Calculated longitudinal speed of sound and elastic constant C12 of 12 crystals that contain copper are collected in the table. All values were obtained with PET-OMat-S in UPET.

| crystal | structure | longitudinal speed of sound (km/s) | C12 (GPa) |
|---|---|---|---|
| CuBr | zinc blende | 3.5 | 40.46 |
| Cu2Au2SnSb | I4mm | 3.3 | 66.06 |
| ZnCuTeS | R3m | 3.7 | 56.35 |
| ZnCuS2 | P-4m2 | 4.9 | 46.89 |
| AlCu2Ag | P-6m2 | 4.6 | 88.15 |
| Al2Co2Cu | R3m | 5.8 | 100.84 |
| Al2NiCu | P-6m2 | 6.2 | 84.65 |
| CuSbS2 | R-3m | 3.9 | 67.80 |
| InNi2Cu | I4/mmm | 4.9 | 99.66 |
| NiCuTe2 | P-3m1 | 3.8 | 74.66 |
| Al2CuAg | R3m | 5.2 | 78.90 |
| CuSn2 | fluorite | 3.5 | 46.31 |

A higher longitudinal speed of sound is, in most cases, accompanied by a higher elastic constant C12. The trend does not hold for ZnCuS2 and NiCuTe2. Although the longitudinal speed of sound of ZnCuS2 is higher (4.9 km/s compared with 3.8 km/s), its elastic constant C12 is lower, at 46.89 GPa against 74.66 GPa. Crystals that contain aluminium, 4 in number, have a mean longitudinal speed of sound of 5.5 km/s, whereas the others have one of 3.9 km/s.